**Calculated surface energy, band gap and electron affinity of films with (110) faces**

Below are r2SCAN values of surface energy, band gap and electron affinity for 12 films with (110) faces, all calculated with the unnamed code.

```json
[
  {"crystal": "K2NaAlF6(110)", "crystal structure": "Fm-3m", "film": "11.5 Å", "surface energy (J/m²)": 0.6, "band gap (eV)": 6.43, "electron affinity (eV)": 1.4},
  {"crystal": "Ag2O3(110)", "crystal structure": "Fdd2", "film": "12.1 Å", "surface energy (J/m²)": 1.6, "band gap (eV)": 0.23, "electron affinity (eV)": 6.1},
  {"crystal": "LaTaO4(110)", "crystal structure": "Cmc2_1", "film": "3.8 Å", "surface energy (J/m²)": 0.8, "band gap (eV)": 4.79, "electron affinity (eV)": 1.4},
  {"crystal": "SrCl2(110)", "crystal structure": "fluorite", "film": "12.2 Å", "surface energy (J/m²)": 0.3, "band gap (eV)": 5.29, "electron affinity (eV)": 1.1},
  {"crystal": "MgO(110)", "crystal structure": "rock salt", "film": "4.5 Å", "surface energy (J/m²)": 2.6, "band gap (eV)": 1.89, "electron affinity (eV)": 2.7},
  {"crystal": "HgZnTe2(110)", "crystal structure": "I-42d", "film": "6.7 Å", "surface energy (J/m²)": 0.2, "band gap (eV)": 1.54, "electron affinity (eV)": 3.8},
  {"crystal": "CuI(110)", "crystal structure": "zinc blende", "film": "19.0 Å", "surface energy (J/m²)": 0.1, "band gap (eV)": 1.87, "electron affinity (eV)": 2.9},
  {"crystal": "CdSe(110)", "crystal structure": "zinc blende", "film": "4.4 Å", "surface energy (J/m²)": 0.3, "band gap (eV)": 2.28, "electron affinity (eV)": 3.7},
  {"crystal": "CdS(110)", "crystal structure": "zinc blende", "film": "14.4 Å", "surface energy (J/m²)": 0.5, "band gap (eV)": 1.86, "electron affinity (eV)": 4.4},
  {"crystal": "SiO2(110)", "crystal structure": "rutile", "film": "15.0 Å", "surface energy (J/m²)": 1.4, "band gap (eV)": 4.78, "electron affinity (eV)": 3.5},
  {"crystal": "GaP(110)", "crystal structure": "zinc blende", "film": "5.8 Å", "surface energy (J/m²)": 1.0, "band gap (eV)": 0.68, "electron affinity (eV)": 5.0},
  {"crystal": "YPtSb(110)", "crystal structure": "half-Heusler", "film": "4.6 Å", "surface energy (J/m²)": 1.2, "band gap (eV)": 0.24, "electron affinity (eV)": 3.2}
]
```

The electron affinity is largest for Ag2O3(110), at 6.1 eV, and smallest for SrCl2(110), at 1.1 eV. In most cases, the larger the electron affinity, the smaller the band gap. CdS(110) runs against this trend: its electron affinity is larger than that of YPtSb(110) (4.4 eV against 3.2 eV), yet its band gap is larger (1.86 eV against 0.24 eV).